Listed below are 9 crystals of three elements with their densities of states near the Fermi level. The values were calculated in SIESTA at the PBEsol level. The calculations used structures previously relaxed with PBE. The mean atomic mass was obtained from the formula of each crystal, not from the calculations.

| crystal | structure | mean atomic mass (u) | DOS within 0.2 eV of the Fermi level (states/eV per atom) |
|---|---|---|---|
| HfCrN | Cmmm | 81.50 | 0.79 |
| Fe3CoB2 | Fmm2 | 41.35 | 0.73 |
| TaMo3N4 | R-3m | 65.60 | 0.66 |
| Ni3CuSn2 | Immm | 79.51 | 0.64 |
| LaPd2Si2 | I4/mmm | 81.58 | 0.51 |
| TiTaAl4 | Amm2 | 56.12 | 0.43 |
| LuInAu2 | Heusler | 170.93 | 0.41 |
| ScTaC2 | R-3m | 62.48 | 0.15 |
| CrFeB8 | C2/m | 19.43 | 0.13 |

No clear relation between the density of states near the Fermi level and the mean atomic mass was seen in this table. No crystal in the table had a density of states near the Fermi level above that of HfCrN, which was 0.79 states/eV per atom, or below that of CrFeB8, which was 0.13 states/eV per atom.